### Minimum direct gap, electron affinity, ionisation energy and mean nearest-neighbour distance computed for films that contain potassium

What follows is a table of minimum direct gap, electron affinity, ionisation energy and mean nearest-neighbour distance for 11 films that contain potassium, computed with PBE in CP2K.

```
crystal                crystal structure                    film  minimum direct gap (eV)  electron affinity (eV)  ionisation energy (eV)  mean nearest-neighbour distance (Å)
KAlF4(100)                             –   7 Å, F at the surface                     6.36                     2.6                     9.0                               1.8656
KLuF4(11-20)                        R-3m                   3.9 Å                     5.96                     1.3                     7.3                               2.2055
KAlClF3(100)                           –  7 Å, Cl at the surface                     5.12                     2.6                     7.7                               1.9609
KAlBrF3(100)                           –  7 Å, Br at the surface                     4.54                     2.6                     7.1                               1.9997
KCaCO3F(11-20)                         –   8 Å, O at the surface                     3.85                     1.8                     5.7                               1.7721
K3Ca3C3S2O7F3(11-20)                   –   8 Å, S at the surface                     3.29                     2.0                     5.2                               1.8101
K5Br2Cl3(100)                       C2/m                   6.6 Å                     3.16                     2.1                     5.2                               2.9951
KYC4(010)                           C2/m                   3.9 Å                     3.13                     2.8                     5.9                               1.7415
K3Ca3Se2C3O7F3(11-20)                  –  8 Å, Se at the surface                     2.67                     2.1                     4.8                               1.8240
K2PtBr6(111)                       Fm-3m                  17.3 Å                     1.29                     5.0                     6.2                               2.7500
KSn2AsBr2(11-20)                   P-6m2                   6.3 Å                     0.34                     4.3                     4.5                               2.9838
```

There is a tendency for a higher ionisation energy to go with a larger minimum direct gap. It is a tendency, not a strict rule. Compare K2PtBr6(111) with K3Ca3C3S2O7F3(11-20): the ionisation energy is 6.2 eV for K2PtBr6(111) and 5.2 eV for K3Ca3C3S2O7F3(11-20), so K2PtBr6(111) has the higher ionisation energy. Even so, its minimum direct gap of 1.29 eV is smaller than the 3.29 eV of K3Ca3C3S2O7F3(11-20). Among the 3 crystals that contain aluminium, the ionisation energy averages 7.9 eV, while the other crystals average 5.6 eV. KAlF4(100) has the highest ionisation energy in the table, at 9.0 eV. The lowest ionisation energy belongs to KSn2AsBr2(11-20), at 4.5 eV.